# Computed band gaps of crystals that contain tin

For 11 crystals that contain tin, the band gaps given here come from HSE03 calculations run in VASP 6.6.1. The crystal structures were relaxed beforehand with PBEsol. The mean atomic mass is not a calculated result but follows from the formula.

| crystal | structure | band gap (eV) | mean atomic mass (u) |
|---|---|---|---|
| Si4GeSnO12 | C2 | 5.290 | 27.5 |
| SnSiO4 | F-43m | 4.536 | 35.1 |
| SnSiO4 | P2 | 4.239 | 35.1 |
| BaSrTiSnO6 | Pmmm | 4.001 | 48.8 |
| SnSiO4 | P-42_1m | 3.677 | 35.1 |
| TiCd2SnO6 | R3 | 3.486 | 48.7 |
| Mg2SnO4 | spinel | 3.437 | 33.0 |
| HfCd2SnO6 | R3 | 3.367 | 61.8 |
| SnO2 | P3_221 | 3.095 | 50.2 |
| SnPbO3 | P4mm | 2.403 | 74.8 |
| GeSnTe2 | Pm | 0.232 | 111.6 |

The band gap of Si4GeSnO12, 5.290 eV, is the largest band gap listed, while that of GeSnTe2, 0.232 eV, is the smallest band gap. As a rule, though not strictly, the band gap falls as the mean atomic mass rises in this table. BaSrTiSnO6 and Mg2SnO4 go against this tendency: BaSrTiSnO6 has the higher mean atomic mass (48.8 u against 33.0 u), yet its band gap is larger (4.001 eV against 3.437 eV). Averaged over the 4 crystals that contain silicon, the band gap is 4.436 eV, compared with 2.860 eV for the rest.

The calculations cover crystals that may never have been made. They do not show which of them can be prepared.